The values in the table are not measured but calculated: density and volume per atom for 14 crystals of space group P6_3mc, obtained with SevenNet-0+D3(BJ) in SevenNet 0.13.0. Keep in mind that the mean atomic mass needs no calculation of this kind, since the formula alone fixes it.

```
crystal  density (g/cm³)  mean atomic mass (u)  volume per atom (Å³)
CdI2                 5.7                122.07                  35.6
BiTeCl               6.3                124.01                  32.5
HgS                  7.4                116.33                  26.0
GaSe                 5.0                 74.35                  24.8
GaInS2               4.3                 62.17                  24.0
ZnSe                 5.3                 72.18                  22.8
SnS2                 4.5                 60.94                  22.7
GaS                  3.9                 50.89                  21.5
SiGeO4               2.4                 27.45                  19.0
WSeS                 8.8                 98.29                  18.5
ZrC                  5.3                 51.62                  16.2
SnC                  6.7                 65.36                  16.1
MgZn2O3              4.7                 33.84                  12.1
SiC                  3.2                 20.05                  10.3
```

If we order the crystals by mean atomic mass, the volume per atom mostly increases along the list as well. Check WSeS and GaInS2 for yourself. WSeS has the higher mean atomic mass (98.29 u, against 62.17 u for GaInS2), yet its volume per atom (18.5 Å³) is smaller than that of GaInS2 (24.0 Å³).